Formation energy and transverse speed of sound across crystals of three elements

Here we give calculated formation energy and transverse speed of sound for 8 crystals of three elements. All values come from PBEsol+D3 runs in SIESTA 5.4.2.

| crystal | structure | formation energy (eV/atom) | transverse speed of sound (km/s) |
|---|---|---|---|
| MgZnSe2 | P3m1 | -0.8830 | 1.9 |
| Al3AsP2 | Imm2 | -0.5250 | 3.9 |
| CuAsN2 | I-42d | 0.2809 | 3.1 |
| AlAgS2 | I-42d | -0.8773 | 2.1 |
| Al2SbAs | P3m1 | -0.2354 | 2.9 |
| Ca4H7F | P-43m | -1.1431 | 4.1 |
| CuSbN2 | I-42d | 0.3918 | 2.3 |
| AlTlSe2 | I4/mcm | -0.7690 | 1.7 |

- Comparing formation energy with transverse speed of sound across the table reveals no clear pattern.
- The highest transverse speed of sound in the table belongs to Ca4H7F (4.1 km/s), the lowest to AlTlSe2 (1.7 km/s).
- The 3 crystals that contain arsenic have a mean transverse speed of sound of 3.3 km/s, the others 2.4 km/s.